The elastic constant C12, Debye temperature, density and longitudinal speed of sound of crystals of two elements

Calculations with PW91 in SIESTA 5.4.2 gave the elastic constant C12, Debye temperature, density and longitudinal speed of sound of 7 crystals of two elements, which are collected in the table below.

```
crystal	structure	C12 (GPa)	elastic Debye temperature (K)	density (g/cm³)	longitudinal speed of sound (km/s)
CdTe	zinc blende	36.25	156.77	5.5	3.28
ZrCu	CsCl type	117.41	264.10	7.4	4.75
CrSi2	P6_422	62.84	782.68	5.0	8.77
NiCu3	Cu3Au type	147.93	354.97	9.0	5.05
AgPt3	Cu3Au type	172.00	237.69	17.9	3.90
Ni3Si	Cu3Au type	181.47	572.32	7.9	7.01
ZnPt3	Cu3Au type	183.75	257.51	17.8	4.08
```

The highest density in the table was that of AgPt3 (17.9 g/cm³), and the lowest was that of CrSi2 (5.0 g/cm³). The table showed a tendency for the density to be higher in crystals where the elastic constant C12 was higher.

This tendency did not hold for CrSi2 and CdTe. Although CrSi2 had the higher elastic constant C12 (62.84 GPa against 36.25 GPa), its density of 5.0 g/cm³ was lower than the 5.5 g/cm³ of CdTe. The density of Ni3Si was 7.9 g/cm³ and that of ZnPt3 was 17.8 g/cm³, a clear difference, while their elastic constant C12 was nearly equal at 181.47 GPa and 183.75 GPa.